### Table of formation energy, density, effective electron mass and volume per atom for crystals that contain hafnium

The table lists the formation energy, density, effective electron mass and volume per atom of 8 crystals that contain hafnium. All values were calculated with LDA in GPAW.

```
crystal,formation energy (eV/atom),density (g/cm³),electron mass (mₑ),volume per atom (Å³)
HfS3 (P2_1/m),-1.397,5.95,0.605,19.167
Hf3Ge3N8 (P-6),-0.941,7.19,0.339,14.267
ZrHfPb2O6 (P4mm),-2.812,9.37,0.317,13.827
Hf3Ge3N8 (Pm),-0.930,7.40,0.327,13.879
HfWO5 (I4mm),-2.853,5.62,0.424,18.679
ZrHfPb2S6 (Pmc2_1),-1.272,6.57,0.655,22.145
Ba2HfSi2O8 (P4bm),-3.363,5.58,0.495,14.586
Ba4ZrHfSi4O16 (P4),-3.364,5.18,0.502,14.629
```

There is a positive tendency. Where the effective electron mass is larger, the volume per atom is mostly larger too. Compare Ba2HfSi2O8 and HfWO5. The effective electron mass of Ba2HfSi2O8 is larger: 0.495 mₑ against 0.424 mₑ. But its volume per atom is smaller: 14.586 Å³ against 18.679 Å³. The largest effective electron mass belongs to ZrHfPb2S6, at 0.655 mₑ. The smallest effective electron mass belongs to ZrHfPb2O6, at 0.317 mₑ. LDA usually gives volumes slightly smaller than measured. Densities are therefore slightly too high.